### Crystals of space group P4/mmm: c-axis product of resistivity and mean free path, c-axis phonon-limited resistivity at 300 K and Drude plasma energy

For 11 crystals of space group P4/mmm we have calculated the c-axis product of resistivity and mean free path, c-axis phonon-limited resistivity at 300 K and Drude plasma energy with PBEsol, and the runs were done in the unnamed plane-wave code. The results are tabulated below. Mean atomic masses are worked out from the formulae alone and are not part of the computed results.

```
crystal   c-axis product of resistivity and mean free path (×10⁻¹⁶ Ω m²)  c-axis phonon-limited resistivity at 300 K (μΩ cm)  mean atomic mass (u)  Drude plasma energy (eV)
CuPt3                                                              6.073                                                12.2                162.20                      7.07
TaMo3                                                              7.126                                                 4.4                117.20                      7.79
Pt3Ru                                                              7.667                                                12.5                171.58                      7.08
HfTiCN                                                             9.595                                                14.9                 63.09                      5.94
AlRu2Si                                                            9.833                                                 7.4                 64.30                      6.55
In4CuAu                                                           11.026                                                 6.9                119.97                      7.40
NbPtRh2                                                           11.064                                                16.8                123.45                      4.86
Ti2CuAg                                                           11.201                                                40.7                 66.79                      5.63
Al3NiCu2                                                          12.138                                                 8.6                 44.46                      6.49
CoNiSi4                                                           16.297                                                 7.9                 38.33                      5.62
Al3Rh2Ru                                                          19.124                                                 4.7                 64.64                      4.88
```

There is a general tendency in the table for a larger c-axis product of resistivity and mean free path to go with a lower Drude plasma energy, although it does not hold for every pair. It does not hold for In4CuAu against CuPt3: c-axis product of resistivity and mean free path 11.026 ×10⁻¹⁶ Ω m² against 6.073 ×10⁻¹⁶ Ω m², but Drude plasma energy 7.40 eV against 7.07 eV, so the Drude plasma energy of In4CuAu is higher.